For 6 point defects in crystals that contain lanthanum, I computed the maximum gap near the Fermi level and maximum atomic spin moment with the unnamed code at the LDA level, and the results are collected in the following table.

| crystal | crystal structure | defect | max. gap near the Fermi level (eV) | max. spin moment of an atom (μB) |
|---|---|---|---|---|
| La3YO6 | Cm | La vacancy (site 2 of 3), cell of 29 atoms | 3.829 | 0.279 |
| LaYAl2O6 | R32 | Pb-doped, cell of 40 atoms | 2.201 | 0.139 |
| La2O3 | C2/m | La vacancy, −2.4% biaxial strain in the (10-10) plane, cell of 29 atoms | 3.638 | 0.305 |
| La2I3Cl3 | Amm2 | La interstitial, cell of 25 atoms | 1.592 | 0.144 |
| La3LuO6 | Cm | La vacancy (site 3 of 3), cell of 29 atoms | 3.754 | 0.356 |
| LaYO3 | P-3m1 | Ba-doped, cell of 30 atoms | 3.664 | 0.156 |

Where one crystal has a larger maximum gap near the Fermi level than another, its maximum atomic spin moment is in most cases larger too. The La vacancy in La3YO6 does not fit this tendency: its maximum gap near the Fermi level is larger than that of the La vacancy in La2O3 (3.829 eV against 3.638 eV), yet its maximum atomic spin moment is smaller (0.279 μB against 0.305 μB). Although the maximum gap near the Fermi level is almost equal for the La vacancy in La2O3 (3.638 eV) and Ba-doped LaYO3 (3.664 eV), the maximum atomic spin moment is 0.305 μB for the La vacancy in La2O3 and 0.156 μB for Ba-doped LaYO3. The La vacancy in La3LuO6 has the largest maximum atomic spin moment in the table, at 0.356 μB, while Pb-doped LaYAl2O6 has the smallest, at 0.139 μB.